### Computed surface energy and work function for films that contain germanium

For 12 films that contain germanium I have computed the surface energy and work function with PBEsol, using GPAW. The results are collected in the table below.

| crystal | crystal structure | film | surface energy (J/m²) | work function (eV) |
|---|---|---|---|---|
| ScGe(001) | Cmcm | 9.3 Å | 1.4 | 3.795 |
| Mo2Si3Ge(010) | Amm2 | 6.8 Å | 2.3 | 4.267 |
| GeSnSb2(110) | I-42d | 8.6 Å | 0.4 | 4.298 |
| GeSn(100) | C2/m | 10.8 Å | 0.6 | 4.471 |
| CuIrGe2(010) | Pnnm | 13.1 Å | 1.3 | 4.509 |
| Re2SiGe(001) | P2_1 | 9.7 Å | 2.5 | 4.742 |
| CoNiSiGe(001) | P2_1 | 13.6 Å | 1.6 | 4.809 |
| WSiGe(100) | Ibam | 4.0 Å | 1.9 | 4.818 |
| SnGeSiC(11-20) | R3m | 5.6 Å | 1.2 | 4.840 |
| ScAuGe(10-10) | P6_3mc | 14.9 Å | 1.7 | 4.869 |
| NiRuGe2(110) | P4/mmm | 4.3 Å | 1.1 | 4.870 |
| PtGeSe(100) | Pca2_1 | 12.0 Å | 1.2 | 4.875 |

I have looked for a pattern linking work function and surface energy in these data and found none that is clear. Similar work functions do not imply similar surface energies, as Mo2Si3Ge(010) and GeSnSb2(110) show: 4.267 eV and 4.298 eV in work function, but 2.3 J/m² and 0.4 J/m² in surface energy.